Table of crystals of space group I4/m that contain oxygen with band gaps

For 15 crystals of space group I4/m that contain oxygen I ran SCAN calculations in VASP. The table gives the resulting band gaps. Before computing the values, I relaxed the structures with PBEsol. I took the mean atomic mass from the formula, not from the calculations.

| crystal | band gap (eV) | mean atomic mass (u) |
|---|---|---|
| Sr2TiNbO6 | 0.000 | 41.20 |
| Ca2TiPbO6 | 1.921 | 43.12 |
| Sr2TiSnO6 | 3.516 | 43.78 |
| La2ScAlO6 | 4.022 | 44.58 |
| Sr2ZrRuO6 | 0.000 | 46.35 |
| Sr2ZrSnO6 | 4.830 | 48.12 |
| Sr2RuSnO6 | 0.000 | 49.10 |
| Sr2HfTiO6 | 3.212 | 49.76 |
| SnO2 | 2.399 | 50.24 |
| Sr2NiWO6 | 2.192 | 51.38 |
| Sr2TiPbO6 | 2.063 | 52.63 |
| Sr2ZrPbO6 | 2.679 | 56.97 |
| ScAlBi2O6 | 1.410 | 58.59 |
| PbTiO3 | 2.609 | 60.61 |
| RuSnPb2O6 | 0.000 | 73.02 |

Sr2RuSnO6 and Sr2HfTiO6 have nearly the same mean atomic mass, 49.10 u and 49.76 u, but clearly different band gaps: 0.000 eV and 3.212 eV. The band gap does not track the mean atomic mass here, as far as I can see.